We calculated the Debye temperature and density of 12 crystals of space group P-1 with MACE-MPA-0, using MACE. The table collects the results.

```
crystal         elastic Debye temperature (K)  density (g/cm³)
In2PO5                                 406.54              5.4
LaYH2O4                                432.06              4.9
TiSi2GeO8                              919.09              4.7
Li3InMo2As2O14                         403.26              4.2
Pb8Te6SeS                              168.60              7.8
Li4SnO4                                502.26              3.6
ZrSi2GeO8                              804.67              5.0
SiGe2SnO8                              721.13              5.8
HfTiSn2O8                              531.79              6.8
HfSi2GeO8                              742.98              6.4
Ca3CdC4O12                             444.87              3.1
Ba2ZrHfAg4O8                           264.01              6.1
```

- The Debye temperature ranges from 168.60 K for Pb8Te6SeS up to 919.09 K for TiSi2GeO8.
- Knowing the density of a crystal in this table tells us little about its Debye temperature.
- Averaged over the 4 crystals that contain germanium, the Debye temperature is 796.97 K. Over the remaining ones it is 394.17 K.
- Swapping one element for the next one down its group lowers the Debye temperature each time: TiSi2GeO8 919.09 K, ZrSi2GeO8 804.67 K, HfSi2GeO8 742.98 K.